Using PBE+D2 in Quantum ESPRESSO 7.5, we obtain the volume per atom, density and band gap of 15 crystals of three elements. The table below lists the results. Unlike the other values, the mean atomic mass follows from the formula and requires no calculation.

```
crystal                mean atomic mass (u)  volume per atom (Å³)  density (g/cm³)  band gap (eV)
MgTi2O4 (spinel)                         26                  10.8             4.03          0.000
Ti4C3N (Pm-3m)                           30                   9.9             5.04          0.000
AlCuO2 (P6_3/mmc)                        31                  10.1             5.03          1.865
Al3InN4 (P-43m)                          31                  11.7             4.45          2.454
Si2GeC (P-4m2)                           35                  14.9             3.92          0.000
LiMgAs (half-Heusler)                    35                  19.2             3.06          1.333
SrTiN2 (P4/nmm)                          41                  14.3             4.73          0.838
InAlN2 (P-4m2)                           42                  13.0             5.43          1.115
Al4As3P (P-43m)                          45                  21.9             3.45          1.296
InCuO2 (P6_3/mmc)                        53                  13.9             6.29          0.373
GeSnS2 (R-3m)                            64                  21.4             4.96          0.000
Ni2PI (P-6m2)                            69                  16.5             6.94          0.000
Co2PI (P-6m2)                            69                  15.4             7.43          0.000
CdSnAs2 (R-3m)                           95                  21.9             7.22          0.000
CdSnAs2 (I-42d)                          95                  27.6             5.73          0.000
```

CdSnAs2 (I-42d) has the largest volume per atom in the table, 27.6 Å³, and Ti4C3N has the smallest, 9.9 Å³. The table shows a general tendency for the volume per atom to increase along with the mean atomic mass, although not in every case. InCuO2 and LiMgAs go against this tendency: InCuO2 has the higher mean atomic mass (53 u against 35 u), yet its volume per atom is smaller (13.9 Å³ against 19.2 Å³). For the crystals that contain tin, 3 in number, the mean volume per atom is 23.6 Å³, while the remaining crystals average 14.3 Å³.